Here we give calculated density of states near the Fermi level and work function for 10 films with (111) faces. All values come from r2SCAN+rVV10 runs in VASP. Before these calculations, the crystal structures were relaxed with PBEsol.

```
crystal,crystal structure,film,DOS within 0.2 eV of the Fermi level (states/eV per atom),work function (eV)
AgPt3(111),Cu3Au type,6.8 Å,1.0,5.486
ZnPt3(111),Cu3Au type,11.2 Å,0.8,5.265
NiCu3(111),Cu3Au type,8.2 Å,0.5,4.941
AlFe3(111),Cu3Au type,4.2 Å,0.8,4.907
Fe3Ge(111),Cu3Au type,8.3 Å,0.7,4.723
Fe3Pd(111),Cu3Au type,4.2 Å,1.1,4.654
Ga3Au2Sb(111),–,"14 Å, Sb at the surface",0.3,4.426
W(111),bcc,10.0 Å,0.6,4.369
LaB6(111),Pm-3m,9.5 Å,0.1,4.107
Rb2WCl6(111),Fm-3m,22.7 Å,1.2,4.088
```

The highest density of states near the Fermi level in the table belongs to Rb2WCl6(111) (1.2 states/eV per atom), the lowest to LaB6(111) (0.1 states/eV per atom). For these crystals, knowing the density of states near the Fermi level says little about the work function.